## Bulk modulus and minimum direct gap for a set of crystals of four elements

For 11 crystals of four elements, the table gives the bulk modulus and minimum direct gap. The calculations used PBEsol as implemented in the unnamed code.

| crystal | structure | bulk modulus (GPa) | minimum direct gap (eV) |
|---|---|---|---|
| Cd2SiSnP4 | I-4 | 73 | 1.153 |
| Li3AlGa2O6 | Cm | 88 | 1.169 |
| Si2GeSn3N8 | Cm | 215 | 1.130 |
| GaIn2AsP2 | Cm | 67 | 0.377 |
| ThZrTiO6 | Cm | 149 | 3.385 |
| Ba2NbGaO6 | P4/mmm | 160 | 1.147 |
| BaSrTi2O6 | R3m | 138 | 2.130 |
| AlIn2AsP2 | Cm | 69 | 0.875 |
| AlInAsP | P3m1 | 69 | 0.793 |
| Ga6SbAsP4 | C222 | 75 | 0.732 |
| AlGaInSb3 | Cm | 49 | 0.273 |

Where the bulk modulus is higher, the minimum direct gap is usually larger too. The tendency does not hold for Si2GeSn3N8 and Li3AlGa2O6. Although the bulk modulus of Si2GeSn3N8 is higher (215 GPa against 88 GPa), its minimum direct gap is smaller (1.130 eV against 1.169 eV). Ba2NbGaO6 and BaSrTi2O6 are also an exception. Ba2NbGaO6 has the higher bulk modulus (160 GPa against 138 GPa), yet its minimum direct gap is smaller (1.147 eV against 2.130 eV).